The minimum direct gaps given below for 12 crystals of space group P3m1 were obtained from HSE06 calculations performed with VASP. Prior to these calculations, the geometries were optimised with PBE. We note that the mean atomic mass follows from the composition and was not computed.

| crystal | mean atomic mass (u) | minimum direct gap (eV) |
|---|---|---|
| GaAlSb2 | 85 | 0.7 |
| SiGe7 | 67 | 0.5 |
| CaGaSnH | 57 | 1.4 |
| AlGa2N3 | 35 | 3.4 |
| SrCeO3 | 55 | 3.5 |
| Si2SnC3 | 35 | 3.4 |
| Cd6TeSe2S3 | 88 | 0.7 |
| CdHg2Se3 | 125 | 0.2 |
| Al2GaAs3 | 58 | 1.8 |
| Ge2SnTe2Se | 100 | 0.8 |
| HfSi2Ge3 | 75 | 0.9 |
| Zn2SeS | 60 | 2.5 |

On the whole, the mean atomic mass tends to be lower where the minimum direct gap is larger. A comparison of Ge2SnTe2Se and SiGe7 runs against this tendency. Ge2SnTe2Se has the larger minimum direct gap of the two (0.8 eV against 0.5 eV), while its mean atomic mass (100 u) is higher than that of SiGe7 (67 u). Another such case involves Zn2SeS and CaGaSnH. Here Zn2SeS has the larger minimum direct gap (2.5 eV versus 1.4 eV), whereas its mean atomic mass (60 u) is higher than that of CaGaSnH (57 u). A mean minimum direct gap of 0.7 eV is found for the 3 crystals that contain germanium, and a mean of 2.0 eV for all others. The values of minimum direct gap span the interval between 0.2 eV, for CdHg2Se3, and 3.5 eV, for SrCeO3.